The values below are calculated with PBEsol in the unnamed plane-wave code and cover the elastic constant C13 and shear modulus of 14 crystals of space group I-42d.

| crystal | C13 (GPa) | shear modulus (GPa) |
|---|---|---|
| ZnGeP2 | 60.18 | 51.3 |
| Ga2AsP | 54.59 | 48.1 |
| AgAsN2 | 124.96 | 44.9 |
| ZnGeAs2 | 50.08 | 40.1 |
| ZnBeTe2 | 40.61 | 31.4 |
| ZnGeSb2 | 39.27 | 27.6 |
| CdPbP2 | 46.40 | 25.0 |
| InCuSe2 | 54.31 | 22.8 |
| AgGaS2 | 62.62 | 21.9 |
| In2SnTe | 28.69 | 15.5 |
| AgInTe2 | 38.77 | 14.5 |
| MgCdTe2 | 33.43 | 12.7 |
| LiInTe2 | 22.66 | 10.3 |
| NaInS2 | 28.80 | 8.8 |

In most cases, the crystal with the higher elastic constant C13 also has the higher shear modulus. Compared with ZnGeAs2, AgGaS2 has a higher elastic constant C13 (62.62 GPa against 50.08 GPa) but a lower shear modulus (21.9 GPa against 40.1 GPa), contrary to the trend.

Another exception involves InCuSe2 and ZnBeTe2. The elastic constant C13 of InCuSe2 is higher, at 54.31 GPa compared with 40.61 GPa, but its shear modulus of 22.8 GPa is lower than the 31.4 GPa of ZnBeTe2. Of all crystals listed, ZnGeP2 shows the highest shear modulus, at 51.3 GPa, while NaInS2 shows the lowest, at 8.8 GPa. Ga2AsP and InCuSe2 have nearly the same elastic constant C13 (54.59 GPa and 54.31 GPa), but their shear modulus differs clearly (48.1 GPa against 22.8 GPa). Crystals that contain arsenic, 3 in number, reach a mean shear modulus of 44.4 GPa, while the others reach 22.0 GPa.